Gap between filled and empty levels, maximum shift of a host atom and outward shift of the neighbours for point defects in crystals that contain aluminium

For each of 7 point defects in crystals that contain aluminium, the gap between filled and empty levels, maximum shift of a host atom and outward shift of the neighbours were calculated using PBEsol as implemented in VASP 6.6.1, and the results are collected in the following table.

\begin{tabular}{lrrrrr}
\hline
crystal & crystal structure & defect & gap between filled and empty levels (eV) & max. shift of a host atom (Å) & mean outward shift of neighbours (Å) \\
\hline
Al2GaIn2As5 & R3m & As vacancy (next to 3 Al and 1 In), cell of 29 atoms & 0.000 & 0.944 & -0.25 \\
AlGaInAs3 & Pm & As vacancy (site 2 of 6), cell of 23 atoms & 0.000 & 0.871 & -0.17 \\
AlInAsP & P3m1 & Al-on-In antisite (site 3 of 3), cell of 36 atoms & 0.932 & 0.156 & -0.14 \\
AlGa2InP4 & Amm2 & P-on-In antisite, cell of 32 atoms & 0.017 & 0.141 & -0.09 \\
Al2Ga3InP6 & P-4m2 & Al vacancy, cell of 23 atoms & 0.000 & 0.186 & -0.06 \\
Al2Ga3P5 & R3m & Ga-on-Al antisite (site 1 of 2), cell of 30 atoms & 1.405 & 0.007 & -0.01 \\
AlGaIn2N4 & P3m1 & In-on-Ga antisite (site 2 of 2), cell of 48 atoms & 0.176 & 0.167 & 0.16 \\
\hline
\end{tabular}

There is a general tendency for the gap between filled and empty levels to decrease as the maximum shift of a host atom increases. The trend does not hold for the Al-on-In antisite in AlInAsP and the P-on-In antisite in AlGa2InP4. The maximum shift of a host atom is larger for the Al-on-In antisite in AlInAsP (0.156 Å) than for the P-on-In antisite in AlGa2InP4 (0.141 Å), but the gap between filled and empty levels of the Al-on-In antisite in AlInAsP, 0.932 eV, is larger than the 0.017 eV of the P-on-In antisite in AlGa2InP4. The maximum shift of a host atom ranges from 0.007 Å for the Ga-on-Al antisite in Al2Ga3P5 to 0.944 Å for the As vacancy in Al2GaIn2As5.